Table: mean nearest-neighbour distance, transverse speed of sound and density for crystals of two elements

We ran LDA calculations in VASP 6.6.1 on 10 crystals of two elements and collected their mean nearest-neighbour distance, transverse speed of sound and density in the table below.

\begin{tabular}{lrrr}
\hline
crystal & mean nearest-neighbour distance (Å) & transverse speed of sound (km/s) & density (g/cm³) \\
\hline
RhSi (P2\_13) & 2.4679 & 3.37 & 8.62 \\
Ag3Hg (Cu3Au type) & 2.8875 & 1.54 & 12.78 \\
AlAs (Pa-3) & 2.4139 & 3.29 & 4.11 \\
GeSn (rock salt) & 2.8290 & 1.77 & 7.02 \\
MgS (wurtzite) & 2.4227 & 2.92 & 2.13 \\
GaPt3 (Cu3Au type) & 2.7374 & 2.29 & 18.75 \\
OsPb (P2\_13) & 2.7330 & 1.24 & 17.86 \\
Li2O (antifluorite) & 1.9500 & 6.03 & 2.17 \\
YH2 (fluorite) & 2.2147 & 3.45 & 4.51 \\
PtAs2 (C2/c) & 2.4100 & 2.35 & 9.92 \\
\hline
\end{tabular}

Crystals with a larger mean nearest-neighbour distance tend to have a lower transverse speed of sound, though this is a tendency and not a strict rule. An exception to watch for is RhSi. Its mean nearest-neighbour distance of 2.4679 Å is above the 2.4100 Å of PtAs2, and still its transverse speed of sound (3.37 km/s) is higher than that of PtAs2 (2.35 km/s). The transverse speed of sound ranges from 1.24 km/s for OsPb up to 6.03 km/s for Li2O.